**Crystals that contain hafnium: calculated Poisson's ratio, shear modulus and Debye temperature**

Calculations with UPET at the PET-OMat-S level supply the Poisson's ratio, shear modulus and Debye temperature of the 21 crystals that contain hafnium assembled in the table.

| crystal | Poisson's ratio | shear modulus (GPa) | elastic Debye temperature (K) |
|---|---|---|---|
| Sc2HfNbAg4 (Pmm2) | 0.37 | 28 | 225.26 |
| HfVW (Imma) | 0.37 | 49 | 250.98 |
| HfCdSeO2 (P4/mmm) | 0.28 | 50 | 329.31 |
| ZrHf3O8 (C222) | 0.37 | 52 | 368.16 |
| KHf2FeO6 (Pmmm) | 0.33 | 56 | 407.67 |
| HfCoNi (Imma) | 0.31 | 73 | 344.37 |
| ZrHfGe2O8 (P422) | 0.34 | 76 | 499.18 |
| Hf2TiSiO8 (I-4m2) | 0.34 | 77 | 500.03 |
| HfSiGe (F222) | 0.22 | 84 | 390.17 |
| ZrHfTi2Si4 (P-1) | 0.24 | 91 | 503.71 |
| Zr2Hf2N3 (R3m) | 0.29 | 95 | 425.61 |
| HfTi2AlN (Cmcm) | 0.22 | 95 | 493.38 |
| HfNb2O6 (P4_2/mnm) | 0.30 | 96 | 538.82 |
| HfNbAlN3 (P3m1) | 0.28 | 131 | 577.92 |
| Zr4HfTi2WN8 (I4/mmm) | 0.28 | 132 | 579.55 |
| HfW5N6 (P-6m2) | 0.33 | 136 | 450.21 |
| Zr2Hf3CN4 (R3m) | 0.25 | 144 | 526.43 |
| HfMoCN (R3m) | 0.27 | 150 | 543.06 |
| HfCrN2 (P-6m2) | 0.27 | 154 | 580.57 |
| HfNb3N4 (C2/m) | 0.28 | 159 | 605.86 |
| Hf3MoN4 (Pmn2_1) | 0.24 | 170 | 539.90 |

Taken together, the entries show the shear modulus growing with the Debye temperature in most cases, so that a higher Debye temperature mostly goes with a higher shear modulus. A counterexample is provided by ZrHfTi2Si4, whose Debye temperature is higher than that of HfW5N6 (503.71 K against 450.21 K) while its shear modulus is lower (91 GPa against 136 GPa). The comparison of HfNb2O6 and Hf3MoN4 is instructive: their Debye temperatures, 538.82 K and 539.90 K, nearly coincide, yet their shear moduli of 96 GPa and 170 GPa are clearly apart. A mean shear modulus of 137 GPa is found for the 10 crystals that contain nitrogen, whereas the others reach an average of 67 GPa.